### Crystals of space group Fm-3m that contain carbon and their calculated elastic constant C44, density and lattice parameter a

Each row is one of 6 crystals of space group Fm-3m that contain carbon, and the columns give the elastic constant C44, density and lattice parameter a. The numbers are calculated, using PBEsol as implemented in VASP.

```
crystal   C44 (GPa)  density (g/cm³)  a (Å)
Mg2Sc6C          57             2.86   9.15
Y6AlGaC2         61             4.84   9.64
Y6GaInC2         62             5.45   9.67
In2Ni6C          68             9.37   7.49
Ni6Cu2C          91             8.91   7.15
Zn2Ni6C         107             8.77   7.21
```

If you scan the density column, the top value belongs to In2Ni6C with 9.37 g/cm³ and the bottom value to Mg2Sc6C with 2.86 g/cm³. The elastic constant C44 and the density mostly go up together here. Where the elastic constant C44 is higher, the density is usually higher too.

Not every pair fits. For Zn2Ni6C the elastic constant C44 is 107 GPa and for In2Ni6C it is 68 GPa, so Zn2Ni6C is ahead there. Its density, however, is lower: 8.77 g/cm³ for Zn2Ni6C, 9.37 g/cm³ for In2Ni6C. Group the crystals into those that contain nickel, 3 of them, and the others. The mean density is 9.02 g/cm³ for the first group and 4.38 g/cm³ for the second.